# Crystals that contain copper: density of states near the Fermi level and mean nearest-neighbour distance

The density of states near the Fermi level and mean nearest-neighbour distance shown here for 14 crystals that contain copper are calculated values. GPAW was used, with PBE as the method. Unlike the other columns, the mean atomic mass follows directly from the formula.

| crystal | structure | DOS within 0.2 eV of the Fermi level (states/eV per atom) | mean atomic mass (u) | mean nearest-neighbour distance (Å) |
|---|---|---|---|---|
| Ti2Al2Cu3Ag | Pm | 0.8 | 56.03 | 2.5555 |
| NiCu2Sn | Heusler | 0.4 | 76.12 | 2.6331 |
| Zn4NiCu | P6/mmm | 0.3 | 63.96 | 2.4844 |
| CoCu | CsCl type | 0.9 | 61.24 | 2.4619 |
| Li2CuP | Heusler | 0.3 | 27.10 | 2.5446 |
| Mg3Cu3As4 | P-43m | 0.5 | 56.32 | 2.5264 |
| CuRu2 | CdI2 type | 1.2 | 88.56 | 2.6202 |
| CuRu | CsCl type | 1.3 | 82.31 | 2.5624 |
| Cu6PtRh | P-6m2 | 0.6 | 84.91 | 2.6082 |
| CuW | P4/nmm | 0.6 | 123.69 | 2.5986 |
| Cu3Ag3Bi2 | Pmm2 | 0.4 | 116.53 | 2.7438 |
| Cu3AuSn4 | P-3m1 | 0.4 | 107.81 | 2.6545 |
| CuPbH4 | P4/mmm | 0.2 | 45.80 | 1.8589 |
| GaCuBS4 | I-4 | 0.5 | 38.90 | 2.0524 |

Crystals with a larger mean nearest-neighbour distance tend to have a higher mean atomic mass as well. An exception is found for Ti2Al2Cu3Ag and Zn4NiCu: the mean nearest-neighbour distance of Ti2Al2Cu3Ag is larger (2.5555 Å against 2.4844 Å), yet its mean atomic mass is lower (56.03 u against 63.96 u). A further exception is seen for NiCu2Sn and CuW, where NiCu2Sn has the larger mean nearest-neighbour distance (2.6331 Å vs. 2.5986 Å) while its mean atomic mass, 76.12 u, is lower than that of CuW, 123.69 u. For NiCu2Sn and CuW, almost equal values of mean nearest-neighbour distance are found, 2.6331 Å and 2.5986 Å, while the mean atomic mass differs clearly: 76.12 u against 123.69 u.